# Band gap, ionisation energy and mean nearest-neighbour distance of films that contain aluminium

Here I have collected band gap, ionisation energy and mean nearest-neighbour distance for 8 films that contain aluminium. All values were calculated with r2SCAN, using the unnamed code.

| crystal | crystal structure | film | band gap (eV) | ionisation energy (eV) | mean nearest-neighbour distance (Å) |
|---|---|---|---|---|---|
| Sc3AlN4(010) | C2/m | 7.8 Å | 0.9 | 3.556 | 2.0355 |
| AlInCu2O4(10-10) | P-3m1 | 8.0 Å | 0.7 | 4.819 | 1.8805 |
| AlGaBi2(11-20) | P3m1 | 4.5 Å | 1.4 | 4.944 | 2.7079 |
| Al4GaSb5(11-20) | R3m | 4.3 Å | 1.6 | 5.319 | 2.6098 |
| AlBN2(010) | Pmc2_1 | 20.1 Å | 2.5 | 5.384 | 1.6573 |
| AlBiO3(11-20) | R3c | 8.1 Å | 3.3 | 5.473 | 1.9050 |
| ZnAlNO(100) | Pca2_1 | 13.7 Å | 2.2 | 5.649 | 1.8365 |
| TaAlO4(010) | Pbcn | 16.9 Å | 3.8 | 7.348 | 1.8506 |

There is a tendency for ionisation energy and band gap to go up together, with some exceptions. Compare AlInCu2O4(10-10) and Sc3AlN4(010): ionisation energy 4.819 eV and 3.556 eV, band gap 0.7 eV and 0.9 eV. Here the crystal with the higher ionisation energy has the smaller band gap, against the trend. The largest band gap in the table belongs to TaAlO4(010) (3.8 eV), the smallest to AlInCu2O4(10-10) (0.7 eV).